Below are density and volume per atom for 16 crystals that contain zinc. The values were computed with PBE, using VASP. The mean atomic mass is not a calculated result. It follows from the formula.

```
crystal              mean atomic mass (u)  density (g/cm³)  volume per atom (Å³)
Zn2C (antifluorite)                    48             6.69                 11.82
Zn4O (P-43m)                           56             6.26                 14.73
ZnSn2N2 (Ibam)                         66             6.24                 17.62
ZnSe (rock salt)                       72             6.18                 19.39
ZnAuF3 (P4/mmm)                        64             5.80                 18.27
Zn3S (Cu3Au type)                      57             5.71                 16.58
Zn4BeO (F-43m)                         48             5.58                 14.21
Zn3CdTe4 (P-4m2)                      102             5.47                 31.09
Zn2CdTe3 (P3m1)                       104             5.46                 31.76
ZnCd3Te2 (P6/mmm)                     110             5.30                 34.36
Zn5O2 (Immm)                           51             5.10                 16.68
Sr3Zn2As4 (C2/m)                       77             4.90                 26.10
ZnBr (rock salt)                       73             4.83                 24.99
Zn3Se2S (P2_1)                         64             4.77                 22.40
CdZnS2 (Pmc2_1)                        60             4.36                 23.06
ZnCdSe4S2 (P6/mmm)                     70             3.60                 32.15
```

Crystals with a larger volume per atom mostly have a lower density. The tendency does not hold for Zn2CdTe3 and Zn3Se2S. Although the volume per atom of Zn2CdTe3 (31.76 Å³) is larger than that of Zn3Se2S (22.40 Å³), its density (5.46 g/cm³) is higher than that of Zn3Se2S (4.77 g/cm³). The density of Zn2CdTe3 exceeds that of Zn3Se2S while its volume per atom is also larger. Density is mean atomic mass divided by volume per atom, and the atoms of Zn2CdTe3 are heavier on average (104 u against 64 u). Similar volume per atom, different density: Zn2CdTe3 (31.76 Å³, 5.46 g/cm³) and ZnCdSe4S2 (32.15 Å³, 3.60 g/cm³).